## Computed electron affinity, ionisation energy and band gap for films with (110) faces

The table below lists the electron affinity, ionisation energy and band gap of 10 films with (110) faces, all calculated with RPBE in PySCF 2.15.1. Before any of these values were calculated, the structures were relaxed using PBEsol.

| crystal | crystal structure | film | electron affinity (eV) | ionisation energy (eV) | band gap (eV) |
|---|---|---|---|---|---|
| LiI(110) | rock salt | 4.2 Å | 2.0 | 5.987 | 4.0 |
| Cs3I2Br(110) | P4/mmm | 6.3 Å | 1.3 | 5.042 | 3.8 |
| ZnSe(110) | – | 8 Å, Se at the surface | 3.4 | 5.537 | 2.2 |
| Zn2TeSe(110) | – | 8 Å, Te at the surface | 3.0 | 4.914 | 1.9 |
| LiAgCl2(110) | P4/mmm | 10.7 Å | 3.4 | 5.031 | 1.6 |
| InP(110) | – | 8 Å, P at the surface | 3.8 | 5.184 | 1.4 |
| CdSe(110) | zinc blende | 12.9 Å | 4.2 | 5.546 | 1.4 |
| EuS(110) | rock salt | 4.0 Å | 1.7 | 2.840 | 1.2 |
| AlSb(110) | zinc blende | 17.5 Å | 4.2 | 4.879 | 0.7 |
| In2SbP(110) | – | 8 Å, Sb at the surface | 3.5 | 4.114 | 0.6 |

As a loose trend, the ionisation energy is higher in those crystals whose band gap is larger. One pair that breaks the pattern is Cs3I2Br(110) and CdSe(110). Although Cs3I2Br(110) has a larger band gap (3.8 eV, compared with 1.4 eV for CdSe(110)), its ionisation energy is lower (5.042 eV, compared with 5.546 eV). A further exception comes from Zn2TeSe(110) and InP(110). The band gap of Zn2TeSe(110) is larger, 1.9 eV compared with 1.4 eV, but its ionisation energy of 4.914 eV is lower than the 5.184 eV found for InP(110). The band gap spans the range from 0.6 eV for In2SbP(110) to 4.0 eV for LiI(110).